The following table reports calculated values of the band gap, ionisation energy and mean nearest-neighbour distance for 13 films with (11-20) faces, obtained at the PBEsol level in the unnamed plane-wave code.

```json
[
  {"crystal": "MgTiO3(11-20)", "crystal structure": "R3c", "film": "10.1 Å", "band gap (eV)": 2.90, "ionisation energy (eV)": 7.013, "mean nearest-neighbour distance (Å)": 1.876},
  {"crystal": "SrTa2O6(11-20)", "crystal structure": "P-31m", "film": "10.6 Å", "band gap (eV)": 4.19, "ionisation energy (eV)": 7.683, "mean nearest-neighbour distance (Å)": 1.973},
  {"crystal": "Al3In2Sb5(11-20)", "crystal structure": "R3m", "film": "4.5 Å", "band gap (eV)": 1.27, "ionisation energy (eV)": 5.030, "mean nearest-neighbour distance (Å)": 2.658},
  {"crystal": "Sr2Au2AsP(11-20)", "crystal structure": "P-6m2", "film": "4.4 Å", "band gap (eV)": 0.72, "ionisation energy (eV)": 3.659, "mean nearest-neighbour distance (Å)": 2.625},
  {"crystal": "SrMg2As2(11-20)", "crystal structure": "P-3m1", "film": "13.2 Å", "band gap (eV)": 1.21, "ionisation energy (eV)": 4.269, "mean nearest-neighbour distance (Å)": 2.729},
  {"crystal": "GdScO3(11-20)", "crystal structure": "–", "film": "7 Å, Sc at the surface", "band gap (eV)": 2.65, "ionisation energy (eV)": 4.977, "mean nearest-neighbour distance (Å)": 2.053},
  {"crystal": "AlBiO3(11-20)", "crystal structure": "R3c", "film": "5.4 Å", "band gap (eV)": 2.33, "ionisation energy (eV)": 4.438, "mean nearest-neighbour distance (Å)": 1.866},
  {"crystal": "ZnHgSeS(11-20)", "crystal structure": "R3m", "film": "12.2 Å", "band gap (eV)": 0.93, "ionisation energy (eV)": 5.645, "mean nearest-neighbour distance (Å)": 2.371},
  {"crystal": "SrCuAs(11-20)", "crystal structure": "P6_3/mmc", "film": "6.3 Å", "band gap (eV)": 0.16, "ionisation energy (eV)": 3.775, "mean nearest-neighbour distance (Å)": 2.576},
  {"crystal": "MgZnSe2(11-20)", "crystal structure": "–", "film": "8 Å, Se at the surface", "band gap (eV)": 2.26, "ionisation energy (eV)": 5.980, "mean nearest-neighbour distance (Å)": 2.432},
  {"crystal": "GaIn2As3(11-20)", "crystal structure": "P3m1", "film": "4.2 Å", "band gap (eV)": 1.52, "ionisation energy (eV)": 5.173, "mean nearest-neighbour distance (Å)": 2.497},
  {"crystal": "GaN(11-20)", "crystal structure": "wurtzite", "film": "8.0 Å", "band gap (eV)": 1.72, "ionisation energy (eV)": 5.887, "mean nearest-neighbour distance (Å)": 1.895},
  {"crystal": "Mg2Zn2CdS5(11-20)", "crystal structure": "R3m", "film": "5.9 Å", "band gap (eV)": 2.56, "ionisation energy (eV)": 6.052, "mean nearest-neighbour distance (Å)": 2.327}
]
```

In most of these crystals a larger band gap is matched by a higher ionisation energy, although this holds as a tendency rather than a rule. One departure from the trend concerns GdScO3(11-20) and GaN(11-20). Although the band gap of GdScO3(11-20) is larger, at 2.65 eV compared with 1.72 eV, its ionisation energy is lower, 4.977 eV against 5.887 eV.